# Calculated transverse speed of sound and elastic constant C33 of crystals of space group P6_222

Here are 7 crystals of space group P6_222, each with its transverse speed of sound and elastic constant C33 as calculated with MACE-MPA-0 in MACE.

```
crystal  transverse speed of sound (km/s)  C33 (GPa)
CaTeO4                                2.3         99
Mg2Pd                                 2.4        121
VGa2                                  2.5        253
Mg2Co                                 2.6        116
CaSeO4                                3.1        119
TiSi2                                 5.3        446
VSi2                                  5.6        467
```

On the whole, the elastic constant C33 and the transverse speed of sound rise together, though not in every case. The tendency does not hold for Mg2Pd and Mg2Co. With 121 GPa, Mg2Pd has a higher elastic constant C33 than Mg2Co (116 GPa), while its transverse speed of sound, 2.4 km/s, is lower than that of Mg2Co (2.6 km/s). Another exception is VGa2 compared with CaSeO4. Its elastic constant C33 is higher, 253 GPa against 119 GPa. Its transverse speed of sound, at 2.5 km/s, is nonetheless lower than that of CaSeO4, at 3.1 km/s.